For 9 crystals of three elements I calculated the volume per atom and density with rev-vdW-DF2 in CP2K. The results are in the table that follows.

```
crystal,structure,volume per atom (Å³),density (g/cm³)
Ba2AlPd2,Fdd2,27.234,6.27
SnSb2Te4,R-3m,33.649,6.15
Ge5Te4Se,I4/mmm,26.847,5.89
HfMoS4,P-6m2,19.514,5.71
Nb4Se3S5,P3m1,20.470,5.20
Ti2AlCu,Pmmm,15.122,5.11
TiGeO4,P2_1/c,10.228,4.99
CaSnO3,R-3,13.779,4.98
NbCl3O,P-42_1m,23.127,3.09
```

The data show a positive link between density and volume per atom, although some crystals may not follow it. Not every crystal fits. Compared with NbCl3O, Ti2AlCu has a higher density (5.11 g/cm³ versus 3.09 g/cm³) but a smaller volume per atom (15.122 Å³ versus 23.127 Å³). Density in g/cm³ is 1.6605 times the mean atomic mass (in u) divided by the volume per atom (in Å³). The density ranges from 3.09 g/cm³ for NbCl3O to 6.27 g/cm³ for Ba2AlPd2. Mean density: 4.35 g/cm³ for the 3 crystals that contain oxygen, 5.72 g/cm³ for the others.